We calculated outward shift of the neighbours and maximum shift of a host atom for 12 antimony vacancies with PBEsol. VASP 6.6.1 was used for all runs. The results are listed below.

```
crystal     crystal structure                                                                   defect  mean outward shift of neighbours (Å)  max. shift of a host atom (Å)
SrHfSb2                  R-3m                                             Sb vacancy, cell of 27 atoms                                 0.149                           0.28
NbFeSb           half-Heusler                                             Sb vacancy, cell of 23 atoms                                 0.001                           0.02
LiSb                   P4/mmm                                             Sb vacancy, cell of 31 atoms                                -0.026                           0.08
SbAs                      R3m                                             Sb vacancy, cell of 31 atoms                                -0.035                           0.14
Sb4Te3Se3                 P-1                     Sb vacancy (next to 2 Se and 4 Te), cell of 29 atoms                                -0.040                           0.24
Ag3SbS3                   R3c                                             Sb vacancy, cell of 27 atoms                                -0.223                           0.63
Al8Sb3AsP4                R3m                                             Sb vacancy, cell of 31 atoms                                -0.264                           0.71
AlIn2Sb3                 P3m1                     Sb vacancy (next to 1 Al and 3 In), cell of 23 atoms                                -0.317                           0.79
Al5GaSb4P2                 Cm                               Sb vacancy (site 2 of 4), cell of 35 atoms                                -0.441                           0.90
AlSb                 wurtzite  Sb vacancy, −0.75% biaxial strain in the (0001) plane, cell of 35 atoms                                -0.452                           0.86
Sb4Te5Se                    –              Sb vacancy (next to 2 Se and 4 Te), sheet, cell of 19 atoms                                -0.463                           2.46
AlBSbN                    R3m                                             Sb vacancy, cell of 27 atoms                                -0.564                           1.22
```

In most cases, the crystal with the larger outward shift of the neighbours has the smaller maximum shift of a host atom. The tendency does not hold for the Sb vacancy in SrHfSb2 and the Sb vacancy in LiSb. Here the Sb vacancy in SrHfSb2 has the larger outward shift of the neighbours, 0.149 Å against -0.026 Å, but a larger maximum shift of a host atom, 0.28 Å against 0.08 Å. The Sb vacancy in Sb4Te5Se and the Sb vacancy in NbFeSb mark the two ends of the maximum shift of a host atom range. The value is 2.46 Å for the Sb vacancy in Sb4Te5Se and 0.02 Å for the Sb vacancy in NbFeSb.